Here we collect calculated elastic constant C13 and Young's modulus for 8 crystals that contain chromium. The calculations used SevenNet-0 and were run in SevenNet 0.13.0.

```
crystal	structure	C13 (GPa)	Young's modulus (GPa)
Ti4CrFe2Cu	R3m	149.17	42
CrNi2Mo	P4/mmm	219.98	209
CrNi4	I4/m	169.11	182
Ti4CrN5	R-3m	213.36	227
TiCrC2	R-3m	230.80	276
ZnCrFeHg	P4mm	102.48	87
CrPdSb2	P-3m1	83.99	53
TaCrN2	P4/mmm	218.65	150
```

The Young's modulus and the elastic constant C13 tend to go together in this table: a higher Young's modulus usually comes with a higher elastic constant C13. CrNi4 and TaCrN2 go against this trend. CrNi4 has the higher Young's modulus of the two (182 GPa against 150 GPa), yet its elastic constant C13 (169.11 GPa) is lower than that of TaCrN2 (218.65 GPa). TiCrC2 has the highest Young's modulus in the table (276 GPa), and Ti4CrFe2Cu the lowest (42 GPa).